Crystals of space group P-3m1: volume per atom and density

The table collects PBE results from VASP 6.6.1 for the volume per atom and density of 14 crystals of space group P-3m1.

| crystal | volume per atom (Å³) | density (g/cm³) |
|---|---|---|
| Bi2H3 | 15.28 | 9.15 |
| Gd2YN3 | 15.25 | 8.08 |
| Ag2PdS2 | 18.37 | 6.98 |
| Zn | 16.12 | 6.74 |
| Hf3SnTe8 | 35.05 | 6.61 |
| MgZn4Te | 21.04 | 5.44 |
| Be2CdSe3 | 21.40 | 4.75 |
| Nb2AlB5 | 12.67 | 4.37 |
| Sc5S | 23.10 | 3.08 |
| Sc5Al | 23.31 | 2.99 |
| Mg3O2 | 11.94 | 2.92 |
| Mg2BeS3 | 15.94 | 2.67 |
| Rb3NaO2 | 34.48 | 2.50 |
| AlO6 | 11.91 | 2.45 |

The density ranges from 2.45 g/cm³ for AlO6 to 9.15 g/cm³ for Bi2H3. Across the table, the density does not follow the volume per atom in any clear way. The density equals the mean atomic mass divided by the volume per atom. With the mass in u and the volume in Å³, multiplying by 1.6605 gives the density in g/cm³. For the 3 crystals that contain oxygen, we find a mean density of 2.62 g/cm³. The remaining crystals average 5.53 g/cm³. Close agreement in volume per atom, 16.12 Å³ for Zn and 15.94 Å³ for Mg2BeS3, comes with a clear difference in density, 6.74 g/cm³ and 2.67 g/cm³.

Volumes from PBE usually exceed measured values slightly, so the resulting densities are slightly too low.